In this table you will find 10 crystals that contain boron. I computed their band gap, formation energy and effective hole mass with LDA, running VASP. Calculations of this kind leave open whether each of these crystals can be made. A few exist only on paper.

```
crystal,structure,band gap (eV),formation energy (eV/atom),hole mass (mₑ)
B4PN3,P-6m2,0.349,-0.41,0.08
B2SbP,R3m,0.315,0.13,0.26
GaBSbP,P3m1,0.555,-0.02,0.24
Al3GaB2N6,P3m1,3.691,-1.22,0.71
Al2BAsP2,P3m1,0.464,-0.19,0.31
Y6InBN8,C2/m,0.498,-1.60,0.51
GaB2PN2,P3m1,0.556,-0.60,0.38
LiBS2,P3m1,0.708,-0.66,0.87
BAs,wurtzite,1.049,-0.02,0.30
Al2In3BAs6,Cm,0.327,-0.13,0.09
```

Of the crystals in the table, LiBS2 has the largest effective hole mass (0.87 mₑ) and B4PN3 the smallest (0.08 mₑ). As a rough rule, the larger the effective hole mass, the lower the formation energy, with some exceptions. Compare BAs and B4PN3. The effective hole mass is 0.30 mₑ for BAs and 0.08 mₑ for B4PN3, the formation energy -0.02 eV/atom and -0.41 eV/atom. Here the crystal with the larger effective hole mass has the higher formation energy, contrary to the trend. If I average the effective hole mass over the 5 crystals that contain phosphorus, I get 0.25 mₑ. For the rest the mean is 0.50 mₑ.